**Crystals of three elements: band gaps**

The table lists 10 crystals of three elements with their band gaps, calculated with PBEsol+D3(BJ) in Quantum ESPRESSO 7.5. The crystal structures had been relaxed beforehand with PBEsol. Values of mean atomic mass follow directly from the chemical formula.

| crystal | structure | band gap (eV) | mean atomic mass (u) |
|---|---|---|---|
| Zn4TeSe3 | Pmm2 | 0.91 | 78.3 |
| MgZn3S4 | P3m1 | 2.25 | 43.6 |
| Na4SeS | P4/mmm | 2.17 | 33.8 |
| Al3GaO6 | R3 | 4.82 | 24.7 |
| HgPbTe2 | P4/mmm | 0.00 | 165.7 |
| Cd3PbS4 | Amm2 | 0.51 | 84.1 |
| KLaTe2 | R-3m | 1.55 | 108.3 |
| Ca2Zn3O5 | R3m | 1.27 | 35.6 |
| Cd2HgS3 | Imm2 | 0.40 | 86.9 |
| Mg2Zn3O5 | R3m | 1.30 | 32.5 |

Where the mean atomic mass is higher, the band gap is mostly smaller. An exception is MgZn3S4: its mean atomic mass is higher than that of Mg2Zn3O5 (43.6 u against 32.5 u), yet its band gap is larger (2.25 eV against 1.30 eV). Al3GaO6 has the largest band gap (4.82 eV) and HgPbTe2 the smallest band gap (0.00 eV). A mean band gap of 2.46 eV is found for the 3 crystals that contain oxygen, against 1.11 eV for the rest.